Listed here are 11 crystals of space group P-3m1 that contain oxygen together with their effective hole mass and band gap, which were computed with PBE using SIESTA. The geometries were taken from an earlier relaxation with PBEsol.

```
crystal     hole mass (mₑ)  band gap (eV)
LuGa2InO6             2.43          1.745
LaGa2BiO6             2.33          2.273
ScGa2InO6             2.12          2.173
LaYSc2O6              1.64          3.277
LaSc2BiO6             1.58          1.464
ScAl2InO6             1.55          2.976
LuGa2BiO6             1.32          1.733
Hf2SnO6               0.98          2.600
Hf2TiO6               0.70          1.926
Ba3Nb2PbO9            0.59          2.178
Ba3Nb2SnO9            0.50          1.129
```

No consistent pattern links the band gap to the effective hole mass among the crystals listed. LuGa2InO6 and LuGa2BiO6 nearly match in band gap, at 1.745 eV and 1.733 eV, but not in effective hole mass, where they give 2.43 mₑ and 1.32 mₑ.